**Densities across crystals that contain fluorine**

The table below collects the densities for 13 crystals that contain fluorine, computed with r2SCAN in GPAW. One column doesn't come from the calculations at all. The mean atomic mass follows directly from each formula.

| crystal | mean atomic mass (u) | density (g/cm³) |
|---|---|---|
| NaBiF6 (Fm-3m) | 43 | 3.650 |
| Na3AlF6 (Fm-3m) | 21 | 2.828 |
| NaSbF6 (Fm-3m) | 32 | 2.979 |
| Na2LiTlF6 (Fm-3m) | 37 | 4.468 |
| ScF3 (P-3m1) | 25 | 3.525 |
| Na2ScCuF6 (Fm-3m) | 27 | 3.151 |
| MgZnFe2F10 (C2) | 28 | 3.765 |
| Na3YF6 (Fm-3m) | 27 | 2.803 |
| VCuBr2F (P2/m) | 59 | 4.721 |
| RbMnF3 (cubic perovskite) | 39 | 4.285 |
| Rb2InCuF6 (Fm-3m) | 46 | 4.850 |
| KZnF3 (cubic perovskite) | 32 | 4.048 |
| K3MgCd2F9 (P-3m1) | 36 | 3.892 |

If we look down the density column, Rb2InCuF6 has the highest density, 4.850 g/cm³, while Na3YF6 has the lowest density, 2.803 g/cm³. On the whole, mean atomic mass and density go up together, in the sense that crystals whose mean atomic mass is higher mostly have a higher density.

Not every pair fits. With 43 u, NaBiF6 has a higher mean atomic mass than KZnF3 (32 u), and still its density of 3.650 g/cm³ is lower than that of KZnF3, 4.048 g/cm³. Look at the volumes per atom, 19.7 Å³ for NaBiF6 and 13.2 Å³ for KZnF3. Density is mean atomic mass over that volume, so the extra room in NaBiF6 outweighs its heavier atoms and makes it the less dense crystal.